# Band gap and ionisation energy for a set of films that contain arsenic

The table below lists the band gap and ionisation energy of 12 films that contain arsenic, calculated with vdW-DF-cx in SIESTA. All structures used here had first been relaxed with PBEsol.

| crystal | crystal structure | film | band gap (eV) | ionisation energy (eV) |
|---|---|---|---|---|
| RhAsTe(001) | P2_13 | 6.2 Å | 0.341 | 4.8 |
| Ga2BiAs(11-20) | R3m | 8.5 Å | 0.614 | 4.3 |
| NaZnAs(100) | P4/nmm | 4.1 Å | 0.692 | 3.1 |
| Ga4SbAs3(010) | Cm | 6.1 Å | 0.713 | 5.1 |
| Al3As2P(11-20) | P3m1 | 9.9 Å | 0.813 | 5.3 |
| GaIn3As4(010) | Cm | 10.6 Å | 0.835 | 4.8 |
| Al2Ga3SbAs4(11-20) | R3m | 8.2 Å | 0.947 | 4.9 |
| Al2AsP(11-20) | R3m | 11.8 Å | 1.060 | 5.4 |
| AlIn4As3P2(100) | I-4m2 | 8.4 Å | 1.178 | 5.1 |
| Ga3AsP2(100) | Cmc2_1 | 17.5 Å | 1.268 | 5.0 |
| GaInSbAs(11-20) | P3m1 | 4.3 Å | 1.570 | 5.1 |
| Ga3AsPN(010) | Cm | 3.7 Å | 2.064 | 5.5 |

At 5.5 eV, the ionisation energy of Ga3AsPN(010) is the highest listed here. The lowest value, 3.1 eV, is that of NaZnAs(100). The ionisation energy and the band gap tend to rise together: a higher ionisation energy usually comes with a larger band gap. For Al3As2P(11-20) (ionisation energy 5.3 eV, band gap 0.813 eV) and Ga3AsP2(100) (ionisation energy 5.0 eV, band gap 1.268 eV), the tendency fails: the higher ionisation energy belongs to Al3As2P(11-20), yet its band gap is smaller. The 5 crystals that contain phosphorus have a mean ionisation energy of 5.3 eV, and the others one of 4.6 eV.